# Computed mean nearest-neighbour distance, density and minimum optical phonon frequency of crystals of space group Pmm2

This table covers 21 crystals of space group Pmm2. The columns give mean nearest-neighbour distance, density and minimum optical phonon frequency, calculated with MACE-MPA-0 using MACE 0.3.16.

```
crystal      mean nearest-neighbour distance (Å)  density (g/cm³)  min. optical phonon at Γ (cm⁻¹)
Pd8SiGe3                                   2.514           10.017                            -79.7
CoAg2Sn                                    2.806            9.594                             51.8
NiCu2Ag3Sn2                                2.730            9.250                             24.0
NbMoN2                                     2.195            8.603                            175.6
CrMoN2                                     2.091            8.029                            169.8
ZrCrCu6                                    2.587            7.930                            100.2
TiTaSi2                                    2.598            7.800                             44.8
LiZr2Hf                                    3.073            7.094                             33.8
AuSn2PO6                                   1.986            6.888                           -409.9
YAlIn2N4                                   2.228            6.660                           -327.8
Zr2TiWSi4                                  2.596            6.629                             44.9
Ba3HfTi2O9                                 2.134            6.589                           -220.2
KZr2BiO6                                   2.178            5.789                            -45.4
ZnCdSnO3                                   2.052            5.320                             24.5
InCuSeS                                    2.413            5.091                             54.9
ZrTiSi2                                    2.651            4.893                            138.8
BaTi2SnO6                                  2.001            4.877                             86.9
YCuSO                                      2.192            4.832                             93.9
GaInAsP                                    2.508            4.808                             72.1
CsGaSO                                     2.291            4.279                             28.5
Ti2SiC                                     2.281            4.214                             87.7
```

Between the minimum optical phonon frequency and the density, this table shows no clear connection. NbMoN2 has the highest minimum optical phonon frequency in the table, at 175.6 cm⁻¹. AuSn2PO6 has the lowest, at -409.9 cm⁻¹.

Imaginary phonon frequencies appear in the table with a negative sign. Where they occur, the structure is not stable in its present form.